Calculated volume per atom and band gap of crystals that contain sulfur

Listed below are the volume per atom and band gap of 11 crystals that contain sulfur. All values are calculated, with PBE as the method and GPAW as the program.

| crystal | volume per atom (Å³) | band gap (eV) |
|---|---|---|
| NaS (zinc blende) | 31.9 | 0.00 |
| Sn2Te2SeS (Pm) | 30.9 | 0.00 |
| V2S5 (Pmmn) | 28.4 | 0.60 |
| Sn2SeS (Pmn2_1) | 27.0 | 0.67 |
| ZnCd3Se2S2 (P3m1) | 26.2 | 0.72 |
| BaLi2S2 (P-3m1) | 23.1 | 2.76 |
| Zr2HfGeS8 (P-4m2) | 20.7 | 0.00 |
| MgCd3S4 (Cmmm) | 20.0 | 0.24 |
| Re3MoSb2S4 (Pm) | 18.8 | 0.00 |
| ZrHfS2O2 (Cmmm) | 17.2 | 0.00 |
| CdSO4 (Pmn2_1) | 13.0 | 3.07 |

The largest volume per atom in the table belongs to NaS (31.9 Å³), the smallest to CdSO4 (13.0 Å³). Within this set of crystals, the band gap gives no reliable indication of the volume per atom.